**Calculated lattice parameter a and density for crystals of the CsCl type**

This table covers 10 crystals of the CsCl type. Their lattice parameter a and density were calculated in VASP 6.6.1 at the PBE level. Mean atomic mass is set by the formula alone and is not a calculated quantity.

```json
[
  {"crystal": "OsSb", "mean atomic mass (u)": 156, "a (Å)": 3.292, "density (g/cm³)": 14.53},
  {"crystal": "AlN", "mean atomic mass (u)": 20, "a (Å)": 2.611, "density (g/cm³)": 3.82},
  {"crystal": "TmO", "mean atomic mass (u)": 92, "a (Å)": 2.909, "density (g/cm³)": 12.47},
  {"crystal": "SnH", "mean atomic mass (u)": 60, "a (Å)": 3.133, "density (g/cm³)": 6.47},
  {"crystal": "NiGe", "mean atomic mass (u)": 66, "a (Å)": 2.977, "density (g/cm³)": 8.25},
  {"crystal": "YbB", "mean atomic mass (u)": 92, "a (Å)": 3.163, "density (g/cm³)": 9.65},
  {"crystal": "NbP", "mean atomic mass (u)": 62, "a (Å)": 3.108, "density (g/cm³)": 6.85},
  {"crystal": "BaCr", "mean atomic mass (u)": 95, "a (Å)": 4.173, "density (g/cm³)": 4.33},
  {"crystal": "MnSi", "mean atomic mass (u)": 42, "a (Å)": 2.795, "density (g/cm³)": 6.31},
  {"crystal": "MoPb", "mean atomic mass (u)": 152, "a (Å)": 3.413, "density (g/cm³)": 12.66}
]
```

Broadly, a higher mean atomic mass goes with a larger lattice parameter a in this set. Despite a mean atomic mass of 92 u, higher than the 60 u of SnH, TmO has a lattice parameter a of 2.909 Å, which is smaller than the 3.133 Å of SnH. The largest lattice parameter a in the table belongs to BaCr (4.173 Å), the smallest to AlN (2.611 Å).